Table entries give the substitution energy, distance to the site's neighbours and change in volume per atom for 8 iron-doped crystals. These values come from PET-OMat-S calculations carried out in UPET.

| crystal | crystal structure | defect | substitution energy (eV) | mean distance to neighbours (Å) | change in volume (%) |
|---|---|---|---|---|---|
| ZnHgSn2Sb4 | I-4 | Fe-doped, cell of 32 atoms | 1.589 | 2.5883 | -2.4 |
| V3Ir | Pm-3n | Fe-doped, cell of 32 atoms | 1.372 | 2.6268 | -1.0 |
| MgRh6As4 | P-6m2 | Fe-doped, cell of 33 atoms | 0.856 | 2.3792 | -0.8 |
| Cu2SiS3 | Cc | Fe-doped, cell of 36 atoms | 0.612 | 2.2631 | 0.5 |
| LaNi2Ge2 | I4/mmm | Fe-doped, cell of 25 atoms | 0.609 | 2.3978 | 0.3 |
| Al6Co5Ru | P4/mmm | Fe-doped, cell of 24 atoms | 0.480 | 2.4728 | 0.1 |
| CoRh | Amm2 | Fe-doped, −1.2% biaxial strain in the (10-10) plane, cell of 32 atoms | -0.095 | 2.5873 | -0.1 |
| Al6Ga | R-3m | Fe-doped, cell of 28 atoms | -0.211 | 2.7757 | -2.5 |

The distance to the site's neighbours ranges from 2.2631 Å for Fe-doped Cu2SiS3 to 2.7757 Å for Fe-doped Al6Ga. Where the change in volume per atom is larger, the distance to the site's neighbours is mostly smaller. The tendency does not hold for Fe-doped Al6Co5Ru and Fe-doped MgRh6As4. Of the two, Fe-doped Al6Co5Ru has the larger change in volume per atom, at 0.1 % compared with -0.8 %. Its distance to the site's neighbours, however, is larger: 2.4728 Å compared with 2.3792 Å. All defects are taken as neutral. The energies are given for atoms exchanged with the pure elements.